The table lists mean nearest-neighbour distance, maximum zone-centre phonon frequency without LO shift, minimum optical phonon frequency and formation energy for 12 crystals of space group I4mm. All values were calculated with MACE-MPA-0 in MACE 0.3.16.

```
crystal	mean nearest-neighbour distance (Å)	max. phonon at Γ, no LO shift (cm⁻¹)	min. optical phonon at Γ (cm⁻¹)	formation energy (eV/atom)
Lu2AlGa2N5	2.01	802.07	-284	-0.9270
SrMgTi2O6	1.95	798.85	-64	-3.0905
CaTi2PbO6	1.98	784.62	-50	-2.8653
YInPdO4	2.15	651.34	-136	-1.8883
Ti2SnN2O	2.07	607.97	-40	-1.2623
La3ScCl4O4	2.50	562.45	-33	-3.2274
SmYCuO4	2.14	520.67	106	-2.7928
BaPb3O4	2.37	449.92	52	-1.5819
Pt4SiGe3	2.49	341.12	44	-0.4240
AlNiCu	2.49	290.94	187	-0.3580
Fe2CoNi2	2.48	240.85	111	0.0111
HfMoGe	2.78	200.34	115	-0.2951
```

The mean nearest-neighbour distance and the maximum zone-centre phonon frequency without LO shift tend to move in opposite directions. Crystals with a larger mean nearest-neighbour distance mostly have a lower maximum zone-centre phonon frequency without LO shift. La3ScCl4O4 goes against this trend. Its mean nearest-neighbour distance is larger than that of Fe2CoNi2, 2.50 Å against 2.48 Å. Yet its maximum zone-centre phonon frequency without LO shift is higher, 562.45 cm⁻¹ against 240.85 cm⁻¹. At the top of the mean nearest-neighbour distance range is HfMoGe, with 2.78 Å. At the bottom is SrMgTi2O6, with 1.95 Å. La3ScCl4O4 and Fe2CoNi2 have nearly the same mean nearest-neighbour distance: 2.50 Å and 2.48 Å. Their maximum zone-centre phonon frequencies without LO shift differ clearly: 562.45 cm⁻¹ and 240.85 cm⁻¹. The table lists imaginary frequencies as negative values. Any imaginary frequency means this form of the structure is not stable.